For 9 films that contain chromium, the mean nearest-neighbour distance and maximum atomic spin moment were calculated with PBE using GPAW. The results are given in the table.

```
crystal            crystal structure                    film  mean nearest-neighbour distance (Å)  max. spin moment of an atom (μB)
Cr3Fe2B5(001)                      –  7 Å, Fe at the surface                               1.9409                              1.82
TiCrO4(010)                     Cmmm                  13.0 Å                               1.8810                              2.14
Cr2W3N5(11-20)                     –  7 Å, Cr at the surface                               2.0985                              2.28
CrAuO2(11-20)                   R-3m                   9.1 Å                               1.9847                              2.71
NaCr2AgSe4(11-20)                  –  8 Å, Ag at the surface                               2.5243                              2.86
NaCr2CuSe4(11-20)                  –  8 Å, Cu at the surface                               2.4223                              2.89
CrCuAsBr(11-20)                  R3m                   7.4 Å                               2.4028                              3.03
CrFeTe2(010)                    Imm2                  11.4 Å                               2.6123                              3.40
CrAu4(110)                      I4/m                  13.8 Å                               2.8382                              3.41
```

The mean nearest-neighbour distance tends to increase with the maximum atomic spin moment: crystals whose maximum atomic spin moment is larger mostly have a larger mean nearest-neighbour distance. Although the maximum atomic spin moment of CrCuAsBr(11-20) (3.03 μB) is larger than that of NaCr2AgSe4(11-20) (2.86 μB), the mean nearest-neighbour distance of CrCuAsBr(11-20) (2.4028 Å) is smaller than that of NaCr2AgSe4(11-20) (2.5243 Å). With 2.8382 Å, the mean nearest-neighbour distance of CrAu4(110) is the largest in the set. With 1.8810 Å, that of TiCrO4(010) is the smallest.